Logged here are 14 crystals that contain oxygen with their volume per atom, band gap and density, computed at the PBEsol level using Quantum ESPRESSO. Unlike the other columns, the mean atomic mass is not a computed quantity but follows from the formula.

```
crystal        structure  volume per atom (Å³)  band gap (eV)  mean atomic mass (u)  density (g/cm³)
TaO2            P4_2/mnm                  11.7           0.00                    71           10.110
IrWO5               Amm2                  13.0           0.00                    65            8.322
CaHf4Zn2SnO12       Immm                  12.2           3.53                    60            8.133
ScTaO4              C2/c                  10.9           3.72                    48            7.382
SbO2            fluorite                  12.1           0.00                    51            7.048
Ge6O               P-31c                  16.6           0.00                    65            6.475
Zr2NbO6            P-3m1                  10.6           0.00                    41            6.470
Ga2CuO4           spinel                  10.3           0.00                    38            6.131
NbCuO3               R-3                  11.1           1.19                    41            6.101
Sr2LaNbO6         P4/mmm                  15.8           0.00                    50            5.292
LaYSc2O6              Cm                  13.0           3.27                    41            5.271
TiFeO3               R3c                  10.1           0.00                    30            4.989
CdPO3                 R3                  16.6           1.34                    38            3.834
Li8TiO6           P6_3cm                   9.4           4.19                    13            2.336
```

There is a general tendency in the table for a higher mean atomic mass to go with a higher density, although it does not hold for every pair. Compare Sr2LaNbO6 and Zr2NbO6. Although Sr2LaNbO6 has the higher mean atomic mass (50 u, with 41 u for Zr2NbO6), its density is lower, at 5.292 g/cm³ against 6.470 g/cm³. The lower density of Sr2LaNbO6 comes entirely from the room its atoms take up (15.8 Å³ per atom, against 10.6 Å³ for Zr2NbO6), which outweighs their greater mass.